## Crystals of space group Cm and their Young's modulus, density and transverse speed of sound

The table below lists Young's modulus, density and transverse speed of sound for 12 crystals of space group Cm. All values are calculated, using SevenNet-0 in SevenNet.

| crystal | Young's modulus (GPa) | density (g/cm³) | transverse speed of sound (km/s) |
|---|---|---|---|
| Mg2Al3InO8 | 170 | 4.108 | 3.946 |
| TiSiN2O | 151 | 2.970 | 4.431 |
| Sc2In4O9 | 114 | 6.208 | 2.580 |
| Sc2InBiO6 | 106 | 6.465 | 2.477 |
| MgZn6O7 | 104 | 5.057 | 2.740 |
| Al3Ga2P4N | 93 | 3.209 | 3.307 |
| Al12SbAs2P9 | 88 | 2.778 | 3.468 |
| Al2CuPt | 78 | 9.061 | 1.749 |
| Zn2CuO3 | 75 | 5.501 | 2.208 |
| Mg5Se2S3 | 52 | 2.536 | 2.780 |
| AlGa3Bi2As2 | 41 | 5.924 | 1.617 |
| Cd7Te4Se2S | 28 | 5.362 | 1.376 |

Young's modulus and transverse speed of sound tend to go together. Where the Young's modulus is higher, the transverse speed of sound is usually higher too. Al12SbAs2P9 and Sc2In4O9 are a counterexample. With 114 GPa against 88 GPa, Sc2In4O9 has the higher Young's modulus. But its transverse speed of sound is lower: 2.580 km/s, against 3.468 km/s for Al12SbAs2P9.